Calculated shear modulus, longitudinal speed of sound, mean nearest-neighbour distance and elastic constant C13 for crystals of space group I4/mcm

Entries: 8 crystals of space group I4/mcm. For each, shear modulus, longitudinal speed of sound, mean nearest-neighbour distance and elastic constant C13 as calculated with r2SCAN (unnamed code).

```
crystal  shear modulus (GPa)  longitudinal speed of sound (km/s)  mean nearest-neighbour distance (Å)  C13 (GPa)
CoMo2                  119.6                                6.61                                2.478     190.02
Ta2Co                   81.8                                4.76                                2.558     149.72
RuGe2                   79.2                                5.58                                2.547     103.54
RuSn2                   68.5                                4.84                                2.790      85.56
Th2GaH4                 67.6                                4.50                                2.223      56.18
V2Co                    65.0                                6.55                                2.401     142.74
CuIr2                   59.4                                4.39                                2.392     218.98
In2Pt                   36.9                                3.67                                2.829      67.57
```

Where the shear modulus is higher, the longitudinal speed of sound is mostly higher too. Ta2Co vs V2Co: the shear modulus of Ta2Co is higher (81.8 GPa vs 65.0 GPa), its longitudinal speed of sound lower (4.76 km/s vs 6.55 km/s). Contrary to the trend. Mean longitudinal speed of sound: 5.97 km/s for the 3 crystals that contain cobalt, 4.60 km/s for the others. CoMo2 has the highest longitudinal speed of sound in the table, 6.61 km/s. In2Pt has the lowest, 3.67 km/s.